### Calculated net spin moment per atom, formation energy and volume per atom of crystals that contain cobalt

The following 8 crystals that contain cobalt are listed with their net spin moment per atom, formation energy and volume per atom, as calculated with PBE in the program VASP. The column for mean atomic mass is derived from the formula rather than from the calculations.

```json
[
  {"crystal": "Ti2AlCo", "structure": "P4/mmm", "net moment per atom (μB)": 0.140, "mean atomic mass (u)": 45.41, "formation energy (eV/atom)": -0.35, "volume per atom (Å³)": 14.69},
  {"crystal": "SrCo3Ni6As5", "structure": "P6_3/mmc", "net moment per atom (μB)": 0.000, "mean atomic mass (u)": 66.08, "formation energy (eV/atom)": -0.40, "volume per atom (Å³)": 14.53},
  {"crystal": "SrCo9Ge4", "structure": "I4/mcm", "net moment per atom (μB)": 0.517, "mean atomic mass (u)": 64.90, "formation energy (eV/atom)": -0.19, "volume per atom (Å³)": 13.32},
  {"crystal": "Fe2Co3Pt3", "structure": "P-4m2", "net moment per atom (μB)": 1.520, "mean atomic mass (u)": 109.22, "formation energy (eV/atom)": -0.13, "volume per atom (Å³)": 13.13},
  {"crystal": "V6Co16Si6Ge", "structure": "Fm-3m", "net moment per atom (μB)": 0.000, "mean atomic mass (u)": 51.37, "formation energy (eV/atom)": -0.38, "volume per atom (Å³)": 11.44},
  {"crystal": "Co4Ni3Cu5", "structure": "Pmm2", "net moment per atom (μB)": 0.682, "mean atomic mass (u)": 60.80, "formation energy (eV/atom)": 0.08, "volume per atom (Å³)": 11.34},
  {"crystal": "Fe2Co3Ni3", "structure": "P4mm", "net moment per atom (μB)": 1.495, "mean atomic mass (u)": 58.07, "formation energy (eV/atom)": -0.05, "volume per atom (Å³)": 11.08},
  {"crystal": "CoPdB", "structure": "Fdd2", "net moment per atom (μB)": 0.000, "mean atomic mass (u)": 58.72, "formation energy (eV/atom)": -0.18, "volume per atom (Å³)": 10.81}
]
```

The highest formation energy in the table belongs to Co4Ni3Cu5 (0.08 eV/atom), the lowest to SrCo3Ni6As5 (-0.40 eV/atom). Crystals with a larger net spin moment per atom tend to have a higher formation energy as well. One counterexample is Ti2AlCo, whose net spin moment per atom of 0.140 μB is larger than that of CoPdB (0.000 μB), although its formation energy, -0.35 eV/atom, is lower than the -0.18 eV/atom of CoPdB.